Worked example: elastic constant C13, volume per atom and minimum optical phonon frequency of crystals that contain cadmium

Consider the following 8 crystals that contain cadmium. Their elastic constant C13, volume per atom and minimum optical phonon frequency were calculated using LAMMPS 22 Jul 2025 at the Stillinger-Weber level, and the results are given in the table.

```
crystal            C13 (GPa)  volume per atom (Å³)  min. optical phonon at Γ (cm⁻¹)
ZnCd7Te8 (P3m1)        28.04                  33.2                               19
CdTe (P6_422)          39.59                  32.1                               22
Zn5CdTe5S (P3m1)       39.64                  27.6                               29
Zn3Cd5SeS7 (P3m1)      42.77                  23.1                               31
Cd3HgTe3Se (R3m)       29.10                  32.3                               33
Zn2Cd3HgS6 (P3m1)      47.45                  23.0                               38
Cd6TeSeS4 (R3)         30.09                  26.7                               82
Cd4HgSe5 (I-4)         37.94                  27.8                               82
```

Crystals with a higher elastic constant C13 tend, on the whole, to have a smaller volume per atom. Compare CdTe with Cd6TeSeS4: CdTe has the higher elastic constant C13, 39.59 GPa as against 30.09 GPa, and yet its volume per atom (32.1 Å³) is larger than that of Cd6TeSeS4 (26.7 Å³). The highest elastic constant C13 in the table belongs to Zn2Cd3HgS6, at 47.45 GPa, and the lowest to ZnCd7Te8, at 28.04 GPa. Calculations of this sort leave open whether all of these crystals can be made. Some of them exist only on paper.